# Mean nearest-neighbour distance and density of states near the Fermi level of crystals of space group C2/m

The mean nearest-neighbour distance and density of states near the Fermi level of 9 crystals of space group C2/m follow. They were calculated with CP2K, using optB88-vdW. Unlike the other columns, the mean atomic mass follows from the formula.

```
crystal	mean atomic mass (u)	mean nearest-neighbour distance (Å)	DOS within 0.2 eV of the Fermi level (states/eV per atom)
MgAg2	80	2.8945	0.26
Zr2SiGe	71	2.7379	0.41
Sr2Zr2GaIr4	133	2.7186	0.56
TiSn2Se6	84	2.6768	0.33
NbSnSe4	88	2.6635	0.46
Sr2Ti2GaIr4	123	2.6366	0.62
NiCu5	63	2.5503	0.43
TaPt2S6	85	2.4299	0.53
V2NiS4	41	2.3329	0.76
```

The highest density of states near the Fermi level belongs to V2NiS4, at 0.76 states/eV per atom. The lowest density of states near the Fermi level belongs to MgAg2, at 0.26 states/eV per atom. The mean nearest-neighbour distance and the density of states near the Fermi level tend to move in opposite directions. A larger mean nearest-neighbour distance usually comes with a lower density of states near the Fermi level. Not every pair fits. For Sr2Zr2GaIr4 the mean nearest-neighbour distance is 2.7186 Å and the density of states near the Fermi level is 0.56 states/eV per atom. For NiCu5 they are 2.5503 Å and 0.43 states/eV per atom. The density of states near the Fermi level of Sr2Zr2GaIr4 is higher, although its mean nearest-neighbour distance is larger.